For 9 crystals of two elements I calculated the minimum direct gaps with G0W0@PBE, using VASP, and collected the results in the table below. Before these calculations, the structures had been relaxed with a different method, PBEsol. Only the mean atomic mass is not a result of the calculations, since it is just the formula weight divided by the number of atoms.

| crystal | structure | minimum direct gap (eV) | mean atomic mass (u) |
|---|---|---|---|
| BaSe | rock salt | 3.31 | 108 |
| SrSe | rock salt | 4.10 | 83 |
| CaSe | rock salt | 4.64 | 60 |
| ZrO2 | I4_1/amd | 5.89 | 41 |
| ScN | P6_3/mmc | 2.14 | 29 |
| NaCl | rock salt | 8.04 | 29 |
| CaO | rock salt | 6.39 | 28 |
| LiCl | rock salt | 9.07 | 21 |
| AlN | rock salt | 7.44 | 20 |

There is a general tendency for the minimum direct gap to be smaller when the mean atomic mass is higher, but it is a tendency, not a strict rule. Compare CaSe with ScN. Although CaSe has the higher mean atomic mass, 60 u against 29 u, its minimum direct gap of 4.64 eV is larger than that of ScN, 2.14 eV. The mean minimum direct gap is 4.02 eV for the 3 crystals that contain selenium and 6.50 eV for all the others. In CaSe 4.64 eV, SrSe 4.10 eV, BaSe 3.31 eV, one element is replaced by heavier members of the same group, and each step gives a smaller value of the minimum direct gap.